## Computed net spin moment per atom, mean nearest-neighbour distance, formation energy and density for crystals that contain titanium

All entries in the table come from PBEsol calculations in VASP 6.6.1 and give the net spin moment per atom, mean nearest-neighbour distance, formation energy and density of 13 crystals that contain titanium.

| crystal | structure | net moment per atom (μB) | mean nearest-neighbour distance (Å) | formation energy (eV/atom) | density (g/cm³) |
|---|---|---|---|---|---|
| TiAlCo8W2 | P3m1 | 0.258 | 2.4082 | -0.153 | 10.93 |
| TiNbO4 | Pnc2 | 0.160 | 1.9398 | -2.884 | 5.18 |
| BaTiFe2O6 | R3 | 0.000 | 2.0029 | -2.135 | 5.63 |
| NaGdTi2O6 | I-42m | 0.700 | 2.0358 | -3.111 | 5.60 |
| BaTi2Sb2S | P4/mmm | 0.284 | 2.6765 | -0.990 | 5.92 |
| Ti2MnCrO6 | R3 | 0.700 | 1.9417 | -2.480 | 4.89 |
| HfTi2MoO8 | C2/m | 0.164 | 1.9758 | -2.919 | 6.24 |
| K2TiCoO4 | Pmm2 | 0.031 | 2.0661 | -1.802 | 4.36 |
| HfTi2VO8 | C2/m | 0.083 | 1.9366 | -3.056 | 5.89 |
| Ti2MnCuO6 | R3 | 0.400 | 1.9100 | -2.310 | 5.12 |
| HfTiTa2O8 | Cmm2 | 0.140 | 2.0051 | -3.035 | 8.50 |
| TiCo4W | F-43m | 0.210 | 2.4397 | -0.157 | 11.12 |
| CaTi2S4 | I4_1/amd | 0.232 | 2.4471 | -1.533 | 3.33 |

The table shows no clear relation between mean nearest-neighbour distance and net spin moment per atom. The mean nearest-neighbour distance of Ti2MnCrO6 (1.9417 Å) is close to that of HfTi2VO8 (1.9366 Å), yet their net spin moment per atom values differ clearly (0.700 μB and 0.083 μB).